## Calculated values of band gap and effective electron mass across crystals of three elements

The table below lists the band gap and effective electron mass of 10 crystals of three elements, calculated with MS2 in VASP. The geometries used here were obtained from an earlier relaxation with PBE+D3(BJ). The mean atomic mass column is taken from the formula rather than from the calculations.

| crystal | mean atomic mass (u) | band gap (eV) | electron mass (mₑ) |
|---|---|---|---|
| AlBN2 (P-6m2) | 16 | 2.743 | 0.800 |
| WMoS4 (P-6m2) | 68 | 0.928 | 0.559 |
| Hf3SeS5 (P31m) | 86 | 0.914 | 0.553 |
| CdPbI4 (P2/m) | 138 | 2.312 | 0.533 |
| Hf3Se5S (P31m) | 107 | 0.495 | 0.448 |
| ScAlO3 (P3m1) | 24 | 3.905 | 0.439 |
| YAlO3 (P3m1) | 33 | 3.146 | 0.380 |
| GeSn2Se6 (R-3) | 87 | 0.398 | 0.275 |
| GaInSe2 (R3m) | 86 | 0.692 | 0.109 |
| As2Te2Se (R-3m) | 97 | 0.301 | 0.075 |

On the whole, the band gap tends to fall as the mean atomic mass rises. Compare CdPbI4 with GeSn2Se6: the former has the higher mean atomic mass, at 138 u against 87 u, but its band gap of 2.312 eV is larger than the 0.398 eV of GeSn2Se6.

The 3 crystals that contain aluminium have a mean band gap of 3.265 eV, compared with 0.863 eV for the rest. ScAlO3 tops the table for band gap with 3.905 eV, while As2Te2Se comes last with 0.301 eV.